# Crystals that contain tungsten: density of states near the Fermi level, density and formation energy

Listed here are 9 crystals that contain tungsten together with their density of states near the Fermi level, density and formation energy, each calculated with LAK in VASP.

```
crystal    structure  DOS within 0.2 eV of the Fermi level (states/eV per atom)  density (g/cm³)  formation energy (eV/atom)
TaWMoN3           R3                                                       0.50           13.114                      -0.557
TaWN            P3m1                                                       0.59           16.075                      -0.285
VW2Si6          Fmmm                                                       0.29            8.132                      -0.246
NbWSi2Ge2       Cmmm                                                       0.25            8.771                      -0.095
TaWSi2Ge2       Cmmm                                                       0.23           10.458                      -0.048
TaNbW2         F-43m                                                       0.77           15.332                      -0.019
WMo3            Immm                                                       0.49           11.962                      -0.004
WSiGe           F222                                                       0.34           10.947                       0.192
WSi             Cmmm                                                       0.52           12.081                       0.336
```

Of the crystals in the table, TaNbW2 has the highest density of states near the Fermi level (0.77 states/eV per atom) and TaWSi2Ge2 the lowest (0.23 states/eV per atom). A higher density of states near the Fermi level generally goes together with a higher density in this table. The tendency does not hold for VW2Si6 and TaWSi2Ge2. Although the density of states near the Fermi level of VW2Si6 is higher (0.29 states/eV per atom, compared with 0.23 states/eV per atom), its density of 8.132 g/cm³ is lower than the 10.458 g/cm³ of TaWSi2Ge2. For the 5 entries that contain silicon, the density of states near the Fermi level averages 0.33 states/eV per atom. The remaining entries average 0.59 states/eV per atom.